For 13 crystals that contain oxygen we have calculated the effective electron mass and density with LDA, using CP2K, and the results are collected in the following table. The mean atomic mass in the table is not a result of the calculations. It follows directly from the formula.

| crystal | structure | electron mass (mₑ) | mean atomic mass (u) | density (g/cm³) |
|---|---|---|---|---|
| MgCO3 | R-3c | 1.15 | 16.86 | 3.076 |
| MgO | rock salt | 0.34 | 20.15 | 3.627 |
| ZrAl2O5 | Cmcm | 1.46 | 28.15 | 4.318 |
| Mg4SiSnO8 | F-43m | 0.34 | 26.57 | 4.337 |
| Mg2ZnO3 | P-3m1 | 0.30 | 27.00 | 4.808 |
| ZrTiGe2O6 | P4/mmm | 0.25 | 38.03 | 5.150 |
| MgZnCdO3 | Cm | 0.16 | 41.68 | 5.384 |
| ScGa2InO6 | R3 | 0.31 | 39.52 | 6.132 |
| InTlB2O6 | R-3 | 0.46 | 43.68 | 6.708 |
| SnO2 | P6_3mc | 0.22 | 50.24 | 6.814 |
| LaYGa2O6 | P4/mmm | 0.45 | 46.33 | 6.973 |
| CaPbO3 | R-3 | 0.35 | 59.05 | 7.123 |
| Ti2SnPb3O9 | P4mm | 0.75 | 65.34 | 8.605 |

The largest effective electron mass in the table belongs to ZrAl2O5 (1.46 mₑ), the smallest to MgZnCdO3 (0.16 mₑ). The effective electron mass and the density do not appear to be related in any clear way for these crystals. A word of caution is in order: the calculations do not establish that each of these crystals can be made, and some of them exist only on paper.